### Calculated formation energy, band gap and density of crystals that contain chlorine

For 12 crystals that contain chlorine, the formation energy, band gap and density were calculated with PBEsol in GPAW 26.7.0. The results follow.

| crystal | structure | formation energy (eV/atom) | band gap (eV) | density (g/cm³) |
|---|---|---|---|---|
| Cu2AuCl3 | P-3m1 | -0.154 | 0.000 | 6.97 |
| Tl2BrCl | Imma | -0.912 | 1.755 | 6.53 |
| SrCdAsCl | Pmm2 | -1.067 | 0.000 | 5.00 |
| CsPbBr2Cl | P4/mmm | -1.453 | 1.397 | 4.60 |
| CdCl2 | Pbcn | -1.115 | 2.485 | 4.25 |
| Cs4WSnCl12 | P4/mmm | -1.530 | 0.000 | 3.90 |
| CsSnCl3 | Pnma | -1.499 | 3.017 | 3.86 |
| Cs2GeSnBrCl5 | Pmmm | -1.432 | 0.192 | 3.76 |
| CsRbTlSbCl6 | F-43m | -1.403 | 1.101 | 3.65 |
| Li3ICl2 | I4/mmm | -1.662 | 4.444 | 3.02 |
| Li6CdCl8 | Fm-3m | -1.729 | 4.146 | 2.67 |
| NaClF2 | R-3m | -1.524 | 2.839 | 2.56 |

A higher density generally goes with a higher formation energy. Cs4WSnCl12 and CsRbTlSbCl6 depart from this. Cs4WSnCl12 has the higher density (3.90 g/cm³ against 3.65 g/cm³), yet its formation energy is lower (-1.530 eV/atom against -1.403 eV/atom). At the two ends of the range in formation energy stand Cu2AuCl3, with -0.154 eV/atom, and Li6CdCl8, with -1.729 eV/atom.